This table records the defect formation energy and maximum gap near the Fermi level calculated for 13 point defects in crystals that contain lead. VASP was used with PBE throughout.

| crystal | crystal structure | defect | defect formation energy (eV) | max. gap near the Fermi level (eV) |
|---|---|---|---|---|
| Pb3Se2S | Immm | S interstitial, cell of 31 atoms | 1.06 | 0.4 |
| Sn4Pb2Se3S3 | Pm | Sn vacancy (site 1 of 4), cell of 23 atoms | 1.11 | 0.3 |
| PbSnS2 | R-3m | Sn vacancy, cell of 27 atoms | 1.28 | 0.3 |
| PbS | rock salt | H interstitial, cell of 33 atoms | 1.33 | 0.3 |
| MgPb2Se2S | P-3m1 | Pb-on-Mg antisite, cell of 24 atoms | 1.51 | 0.3 |
| CdPbSeS | R3m | Se vacancy, cell of 27 atoms | 1.94 | 0.5 |
| MgPb3Se4 | R-3m | Pb vacancy (site 2 of 2), cell of 31 atoms | 2.07 | 0.6 |
| Pb7SeS6 | C2/m | Pb vacancy (site 4 of 4), cell of 27 atoms | 2.32 | 0.8 |
| PbO | – | O vacancy, sheet, cell of 35 atoms | 3.55 | 1.3 |
| PbClF | P4/nmm | Pb interstitial, cell of 25 atoms | 4.02 | 1.1 |
| HfTiPb2O6 | I4mm | O vacancy (next to 1 Hf), cell of 29 atoms | 4.93 | 1.2 |
| BaTi2PbO6 | Imm2 | O vacancy (site 3 of 3), cell of 29 atoms | 5.09 | 1.8 |
| Ca3PbF8 | P4/mmm | Ca vacancy (site 2 of 2), cell of 23 atoms | 11.05 | 3.0 |

- Crystals with a higher defect formation energy mostly had a larger maximum gap near the Fermi level as well.
- The H interstitial in PbS and the S interstitial in Pb3Se2S went against this. With a defect formation energy of 1.33 eV, the H interstitial in PbS exceeded the S interstitial in Pb3Se2S, at 1.06 eV, yet the maximum gap near the Fermi level of the H interstitial in PbS was 0.3 eV and thus smaller than the 0.4 eV of the S interstitial in Pb3Se2S.
- Splitting the table into the 7 crystals that contain sulfur and the rest gave mean maximum gaps near the Fermi level of 0.4 eV and 1.5 eV.

Defect energies were for neutral defects, with atoms exchanged with the pure elements.